## Computed density of states near the Fermi level and volume per atom, crystals of space group I4/mmm that contain selenium

Below are density of states near the Fermi level and volume per atom for 12 crystals of space group I4/mmm that contain selenium. All values come from PBEsol calculations run in VASP 6.6.1.

| crystal | DOS within 0.2 eV of the Fermi level (states/eV per atom) | volume per atom (Å³) |
|---|---|---|
| Ca2HfSe4 | 0.09 | 27.13 |
| Cd2SnSe3 | 0.21 | 23.63 |
| Cd3Se2S | 0.24 | 21.57 |
| Cd3TeSe2 | 0.25 | 24.01 |
| Zn3Te2Se | 0.41 | 21.42 |
| Ba2Fe2Se2Cl2O | 0.43 | 21.20 |
| KCu2Se2 | 0.51 | 20.74 |
| Hg5Te4Se | 0.53 | 26.38 |
| Nb2Se5 | 0.53 | 38.98 |
| V2Se5 | 0.75 | 33.45 |
| KCo2Se2 | 0.79 | 18.90 |
| RbSe2 | 1.00 | 32.71 |

No consistent trend connects the volumes per atom to the densities of states near the Fermi level in this set.